Calculated surface energy and mean nearest-neighbour distance of films that contain germanium

For 10 films that contain germanium, the surface energy and mean nearest-neighbour distance were calculated with MACE-MPA-0 in MACE and are given in the table.

```
crystal         crystal structure    film  surface energy (J/m²)  mean nearest-neighbour distance (Å)
GePbSe2(110)               P4/mmm  11.9 Å                 -0.018                                2.715
TiGe2(001)                   Fddd  13.2 Å                  1.416                                2.633
ScTaGe4(110)                 F222   6.6 Å                  1.287                                2.600
MoSiGe(110)                  I4mm   9.2 Å                  1.550                                2.588
WSiGe(010)                     Cm   9.2 Å                  1.535                                2.582
CdCoNiGe(110)                P4mm   4.0 Å                  0.901                                2.496
Co3PdGe4(100)                C2/m  17.3 Å                  1.801                                2.409
Ni2SiGe(010)               P2_1/m   3.4 Å                  1.262                                2.262
SnGeSiC(11-20)               P3m1   7.4 Å                  0.916                                2.053
GeO2(100)                    Pbcn   4.3 Å                  1.179                                1.787
```

The mean nearest-neighbour distance and the surface energy appear unrelated across these crystals. The mean nearest-neighbour distance ranges from 1.787 Å for GeO2(100) to 2.715 Å for GePbSe2(110).